Mean nearest-neighbour distance and lattice parameter b across crystals of space group P2/c that contain oxygen

Below you'll find 10 crystals of space group P2/c that contain oxygen with their mean nearest-neighbour distance and lattice parameter b. These are calculated values. The method was PBE, run in Quantum ESPRESSO 7.5. The mean atomic mass is simply taken from the composition.

| crystal | mean nearest-neighbour distance (Å) | mean atomic mass (u) | b (Å) |
|---|---|---|---|
| Mg2SO4 | 1.6666 | 21 | 4.5479 |
| Zn2SO4 | 1.6730 | 32 | 4.5114 |
| TaAlO4 | 1.9187 | 45 | 5.5177 |
| Cd2SO4 | 1.7403 | 46 | 4.6296 |
| ScTaO4 | 1.9687 | 48 | 5.7486 |
| HfTiO4 | 1.9619 | 48 | 5.5227 |
| NiWO4 | 1.8966 | 51 | 5.7121 |
| LuNbO4 | 1.9628 | 55 | 5.4106 |
| LaTaO4 | 2.0104 | 64 | 5.7656 |
| PtWO4 | 1.9149 | 74 | 6.0722 |

For lattice parameter b, PtWO4 is at the top with 6.0722 Å. Zn2SO4 is at the bottom with 4.5114 Å. Crystals with a higher mean atomic mass mostly have a larger lattice parameter b as well. It is a tendency, not a strict rule. LuNbO4 and ScTaO4 go against this. LuNbO4 has the higher mean atomic mass, 55 u against 48 u. Yet its lattice parameter b is smaller, 5.4106 Å against 5.7486 Å. For the 3 crystals that contain sulfur, I get a mean lattice parameter b of 4.5630 Å. The remaining ones give 5.6785 Å.